### Results for crystals that contain titanium, formation energy and mean nearest-neighbour distance

For 13 crystals that contain titanium I computed the formation energy and mean nearest-neighbour distance with PET-OMat-S in UPET 0.3.1, and the results are collected in the table below. The mean atomic mass does not depend on the calculations at all, as it is fixed by the formula.

\begin{tabular}{lrrrr}
\hline
crystal & structure & formation energy (eV/atom) & mean nearest-neighbour distance (Å) & mean atomic mass (u) \\
\hline
Y2Zr3Hf2Ti & Fmm2 & 0.1153 & 3.12 & 107.0 \\
TiW & Cmmm & -0.0129 & 2.75 & 115.9 \\
TiNi2PtSi8 & Cmmm & -0.2843 & 2.39 & 48.8 \\
Ti3MoSi4 & Pmm2 & -0.4371 & 2.62 & 44.0 \\
TiWSi4 & F222 & -0.4497 & 2.51 & 57.3 \\
Ti2SiGe & C2/m & -0.4967 & 2.62 & 49.1 \\
ZrTiNi2Si4 & Pm & -0.5652 & 2.45 & 46.1 \\
ZrTiWC2 & R3m & -0.5964 & 2.17 & 69.4 \\
Ti4Nb2CN & P-3m1 & -0.6735 & 2.32 & 50.4 \\
Zr3Ti3C4 & P3m1 & -0.6923 & 2.19 & 46.5 \\
Ti2VC3 & Immm & -0.7510 & 2.12 & 30.5 \\
Ti3Al3RhRu5 & P4mm & -0.7737 & 2.61 & 69.4 \\
Zr2HfTiN4 & C2/m & -1.7864 & 2.22 & 58.1 \\
\hline
\end{tabular}

Crystals with a higher formation energy tend to have a larger mean nearest-neighbour distance as well, though the trend is not strict. One pair that goes against the trend is ZrTiWC2 and Ti3Al3RhRu5. The formation energy is -0.5964 eV/atom for ZrTiWC2 and -0.7737 eV/atom for Ti3Al3RhRu5, while the mean nearest-neighbour distance is 2.17 Å and 2.61 Å, so the mean nearest-neighbour distance of ZrTiWC2 is smaller despite its higher formation energy.

The same happens with TiNi2PtSi8 and Ti2SiGe, where TiNi2PtSi8 has a higher formation energy of -0.2843 eV/atom against -0.4967 eV/atom for Ti2SiGe and still ends up with a smaller mean nearest-neighbour distance, 2.39 Å as opposed to 2.62 Å. Looking at the mean nearest-neighbour distance, the extremes are Y2Zr3Hf2Ti at 3.12 Å and Ti2VC3 at 2.12 Å.